**Calculated electron affinity, ionisation energy and band gap for films that contain indium**

For this part of the report, 7 films that contain indium were calculated with PBE in PySCF, and their electron affinity, ionisation energy and band gap are given in the table. Before these calculations, all structures had been relaxed with LDA.

```
crystal          crystal structure                     film  electron affinity (eV)  ionisation energy (eV)  band gap (eV)
In5Bi2Sb3(110)                   –  11 Å, Bi at the surface                   3.569                    4.09          0.518
In5Sb3As2(110)                   –  11 Å, As at the surface                   3.953                    4.49          0.541
InSb(11-20)               wurtzite                    9.1 Å                   3.630                    4.70          1.066
In5Sb3P2(110)                    –   11 Å, P at the surface                   4.323                    4.71          0.387
InAs(110)              zinc blende                    8.5 Å                   3.825                    4.77          0.943
AlIn2Sb3(11-20)               P3m1                    4.5 Å                   3.583                    4.83          1.251
AgInTe2(110)                 I-42d                    9.0 Å                   3.915                    5.04          1.127
```

The largest band gap in the table was found for AlIn2Sb3(11-20), at 1.251 eV, while the smallest band gap was that of In5Sb3P2(110), at 0.387 eV. When the crystals were compared, those with a larger band gap mostly also had a higher ionisation energy. An exception to this was In5Sb3As2(110): its band gap (0.541 eV) was larger than that of In5Sb3P2(110) (0.387 eV), but its ionisation energy (4.49 eV) was lower than that of In5Sb3P2(110) (4.71 eV).